## Elemental crystals: product of resistivity and mean free path, Drude plasma energy, longitudinal speed of sound and Young's modulus

We calculated the product of resistivity and mean free path, Drude plasma energy, longitudinal speed of sound and Young's modulus of 13 elemental crystals. The method was PBEsol, and the program was GPAW 26.7.0.

| crystal | resistivity × mean free path (×10⁻¹⁶ Ω m²) | Drude plasma energy (eV) | longitudinal speed of sound (km/s) | Young's modulus (GPa) |
|---|---|---|---|---|
| K (hcp) | 21.384 | 4.3 | 2.48 | 3.6 |
| Ba (bcc) | 22.867 | 3.0 | 2.14 | 15.6 |
| Ca (fcc) | 11.907 | 4.2 | 4.24 | 21.7 |
| Pb (hcp) | 8.371 | 8.9 | 2.32 | 31.4 |
| Mg (hcp) | 9.510 | 7.7 | 5.99 | 51.0 |
| Cd (hcp) | 11.767 | 8.1 | 3.10 | 58.6 |
| Ag (hcp) | 8.189 | 9.1 | 3.92 | 96.4 |
| Ti (hcp) | 11.373 | 3.9 | 6.18 | 121.5 |
| Si (I4_1/amd) | 6.099 | 10.7 | 7.73 | 132.5 |
| Ti (P6/mmm) | 14.031 | 3.3 | 6.57 | 165.9 |
| Rh (fcc) | 3.237 | 10.1 | 6.46 | 428.1 |
| Ru (hcp) | 4.566 | 8.9 | 7.09 | 535.7 |
| Ir (fcc) | 3.703 | 10.7 | 5.60 | 603.2 |

In this table, Young's modulus and longitudinal speed of sound mostly rise together. A few crystals may depart from this. Ir and Si run against this trend. Ir has the higher Young's modulus (603.2 GPa against 132.5 GPa). Yet its longitudinal speed of sound is lower, at 5.60 km/s against 7.73 km/s.

Another exception is found for Cd and Ca. The Young's modulus of Cd is higher, at 58.6 GPa compared with 21.7 GPa for Ca. Yet the longitudinal speed of sound of Cd is lower, at 3.10 km/s compared with 4.24 km/s. Of all crystals listed, Si has the highest longitudinal speed of sound (7.73 km/s). Ba has the lowest longitudinal speed of sound (2.14 km/s).